**Computed defect formation energy, outward shift of the neighbours and maximum shift of a host atom for a set of zinc vacancies**

We calculated the defect formation energy, outward shift of the neighbours and maximum shift of a host atom of 8 zinc vacancies with PBEsol as implemented in VASP, and the values are collected in the table.

```
crystal    crystal structure                                                defect  defect formation energy (eV)  mean outward shift of neighbours (Å)  max. shift of a host atom (Å)
ZnCdAsCl                 R3m                          Zn vacancy, cell of 27 atoms                         1.761                                -0.319                           0.32
ZnTe                wurtzite                          Zn vacancy, cell of 35 atoms                         2.128                                -0.182                           0.23
Zn2TeSe                  R3m  Zn vacancy (next to 3 Se and 1 Te), cell of 27 atoms                         2.355                                -0.087                           0.27
MgZn4SeS4                R3m            Zn vacancy (site 4 of 4), cell of 29 atoms                         4.070                                -0.022                           0.11
Mg3Zn5S8                  Pm            Zn vacancy (site 5 of 5), cell of 31 atoms                         4.300                                 0.012                           0.07
Zn4CdO5                  R3m            Zn vacancy (site 2 of 4), cell of 29 atoms                         5.464                                 0.245                           0.27
MgZn2O3                   Cm            Zn vacancy (site 1 of 4), cell of 35 atoms                         5.665                                 0.232                           0.37
MgZnO2                 P-4m2                          Zn vacancy, cell of 31 atoms                         6.110                                 0.240                           0.24
```

The outward shift of the neighbours ranged from -0.319 Å for the Zn vacancy in ZnCdAsCl to 0.245 Å for the Zn vacancy in Zn4CdO5. When the crystals were compared pairwise, the one with the higher defect formation energy usually also had the larger outward shift of the neighbours. The trend was broken by the Zn vacancy in MgZn2O3 and the Zn vacancy in Zn4CdO5: although the defect formation energy was higher for the Zn vacancy in MgZn2O3 (5.665 eV) than for the Zn vacancy in Zn4CdO5 (5.464 eV), the outward shift of the neighbours of the Zn vacancy in MgZn2O3 was smaller, at 0.232 Å against 0.245 Å.